Below are calculated values of the effective electron mass and band gap for 15 crystals of space group Fm-3m that contain oxygen. The method is PBEsol, and the program is SIESTA 5.4.2. The mean atomic mass is not a result of the calculations. It follows from the formula.

\begin{tabular}{lrrr}
\hline
crystal & electron mass (mₑ) & mean atomic mass (u) & band gap (eV) \\
\hline
SrCaHf2O6 & 0.469 & 58.1 & 3.6 \\
Ba2TaAlO6 & 0.806 & 57.9 & 3.6 \\
LaLuAl2O6 & 0.470 & 46.4 & 3.2 \\
BaSrZr2O6 & 0.471 & 50.3 & 3.1 \\
LaYAl2O6 & 0.476 & 37.8 & 3.1 \\
SrHf2PbO6 & 0.361 & 74.8 & 3.0 \\
LuYAl2O6 & 0.435 & 41.4 & 2.9 \\
SrZr2PbO6 & 0.366 & 57.3 & 2.9 \\
Ba2CaWO6 & 0.763 & 59.5 & 2.7 \\
Ba2TaAsO6 & 0.601 & 62.7 & 2.3 \\
YNbPb2O6 & 0.272 & 69.2 & 2.2 \\
YScAl2O6 & 0.618 & 28.4 & 1.8 \\
CaMoPb2O6 & 0.668 & 64.6 & 1.6 \\
Sr2VAlO6 & 1.175 & 34.9 & 1.3 \\
SrCaSn2O6 & 0.187 & 46.1 & 1.2 \\
\hline
\end{tabular}

For these crystals, the effective electron mass and the mean atomic mass appear unrelated. SrCaHf2O6 and LaYAl2O6 are close in effective electron mass (0.469 mₑ, 0.476 mₑ). They differ clearly in mean atomic mass (58.1 u, 37.8 u).